Table: volume per atom, density and refractive index of crystals of space group Amm2 that contain phosphorus

The following 6 crystals of space group Amm2 that contain phosphorus were calculated with PBE in VASP. The table gives their volume per atom, density and refractive index.

```
crystal     volume per atom (Å³)  density (g/cm³)  long-wavelength refractive index
Al4As3P                   22.836            3.305                              3.03
Ag5PS4Cl2                 22.151            4.807                              2.50
Al2Ga2AsP3                21.522            3.484                              3.14
Al4AsP3                   21.497            2.663                              2.91
SnPN3                     14.078            4.522                              2.24
SiPN3                     11.019            3.046                              2.08
```

- Crystals with a higher refractive index tend to have a larger volume per atom as well, though not without exception.
- Compare Al2Ga2AsP3 and Al4As3P: the refractive index is 3.14 for Al2Ga2AsP3 and 3.03 for Al4As3P, so Al2Ga2AsP3 has the higher refractive index. Its volume per atom is nevertheless smaller, at 21.522 Å³ against 22.836 Å³.
- Splitting the table, the 3 crystals that contain arsenic give a mean refractive index of 3.03 and the others a mean of 2.27.